Crystals that contain aluminium: volume per atom, formation energy and maximum zone-centre phonon frequency without LO shift

The table below holds 7 crystals that contain aluminium. Its columns give the volume per atom, formation energy and maximum zone-centre phonon frequency without LO shift. The values come from calculations with SevenNet-l3i5 in SevenNet 0.13.0.

| crystal | structure | volume per atom (Å³) | formation energy (eV/atom) | max. phonon at Γ, no LO shift (cm⁻¹) |
|---|---|---|---|---|
| NaAlPb | P4/nmm | 27.067 | -0.04 | 184 |
| AlGa2In2As5 | R3m | 26.094 | -0.31 | 318 |
| AlGaInAs3 | Cm | 25.611 | -0.36 | 326 |
| Al2Ga3AsP4 | R3m | 21.284 | -0.49 | 409 |
| AlGaPN | Pmc2_1 | 15.214 | -0.54 | 566 |
| AlAuO3 | C2/c | 11.877 | -1.30 | 652 |
| Sc2AlRuO6 | P4/mmm | 10.624 | -2.07 | 956 |

In this table, the formation energy and the maximum zone-centre phonon frequency without LO shift give exactly opposite rankings. NaAlPb has the highest formation energy here, -0.04 eV/atom. Sc2AlRuO6 has the lowest, -2.07 eV/atom.